Calculated band gaps for crystals that contain indium

The table lists 8 crystals that contain indium together with their band gaps, as calculated with LDA in SIESTA 5.4.2. The crystal structures were relaxed beforehand with PBEsol. The mean atomic mass in the table follows from the formula alone, so no calculation was needed for it.

| crystal | mean atomic mass (u) | band gap (eV) |
|---|---|---|
| InCu3O2 (R-3m) | 56 | 0.0 |
| In2Ni3Se2 (R-3m) | 81 | 0.0 |
| In2Si2O7 (C2/m) | 36 | 2.7 |
| In2CdS4 (I-4) | 67 | 1.5 |
| Al3In2Sb2As3 (R3m) | 78 | 0.0 |
| ScAl4GaIn2O12 (P1) | 32 | 3.0 |
| Al2InAs3 (Cmc2_1) | 66 | 1.1 |
| Al3InN4 (I4/mmm) | 31 | 2.2 |

On the whole, the band gap goes down as the mean atomic mass goes up, although some crystals may not fit the trend. In2CdS4 and InCu3O2 go against this. The mean atomic mass of In2CdS4 is higher (67 u versus 56 u), but its band gap, 1.5 eV, is larger than the 0.0 eV of InCu3O2.